The table below lists the work function and density of states near the Fermi level of 9 films with (11-20) faces, all calculated with vdW-DF-C09 in SIESTA. The geometries were taken from an earlier relaxation with PBEsol.

| crystal | crystal structure | film | work function (eV) | DOS within 0.2 eV of the Fermi level (states/eV per atom) |
|---|---|---|---|---|
| Hf4Al2CN(11-20) | P-3m1 | 8.0 Å | 2.9 | 0.61 |
| CoNiSi4(11-20) | R-3m | 3.8 Å | 4.6 | 0.48 |
| LiCdO2(11-20) | R-3m | 9.6 Å | 5.4 | 0.88 |
| CoCu2Ag(11-20) | P-6m2 | 7.8 Å | 4.3 | 0.73 |
| HfMoN2(11-20) | P-6m2 | 4.5 Å | 3.5 | 0.55 |
| MoP(11-20) | WC type | 9.6 Å | 4.6 | 0.90 |
| ZrHfN2(11-20) | P-6m2 | 6.3 Å | 3.3 | 0.56 |
| ZnSiBiAs(11-20) | R3m | 6.2 Å | 4.7 | 0.47 |
| CaMgSi(11-20) | P-6m2 | 9.1 Å | 3.3 | 0.60 |

The work function ranges from 2.9 eV for Hf4Al2CN(11-20) up to 5.4 eV for LiCdO2(11-20). The work function does not follow the density of states near the Fermi level in any recognisable pattern across this set. Splitting the table helps here: the 3 crystals that contain hafnium reach a mean work function of 3.2 eV, and the remaining ones 4.5 eV.